Each row gives the calculated effective hole mass, formation energy, lattice parameter a and density of one of 6 crystals of space group P-4m2 that contain tellurium (PBEsol, the unnamed code).

\begin{tabular}{lrrrr}
\hline
crystal & hole mass (mₑ) & formation energy (eV/atom) & a (Å) & density (g/cm³) \\
\hline
Zn6Te3SeS2 & 0.21 & -0.54 & 4.08 & 5.316 \\
CdPbTe2 & 0.51 & -0.20 & 4.75 & 5.954 \\
ZnCdTe2 & 0.16 & -0.38 & 4.43 & 5.815 \\
Zn6Te5Se & 0.19 & -0.43 & 4.25 & 5.699 \\
Zn6Te4SeS & 0.20 & -0.48 & 4.17 & 5.524 \\
MgCdTe2 & 0.28 & -0.60 & 4.58 & 4.821 \\
\hline
\end{tabular}

The formation energy ranges from −0.60 eV/atom for MgCdTe2 to −0.20 eV/atom for CdPbTe2. Ranking the crystals by formation energy or by density gives the same order.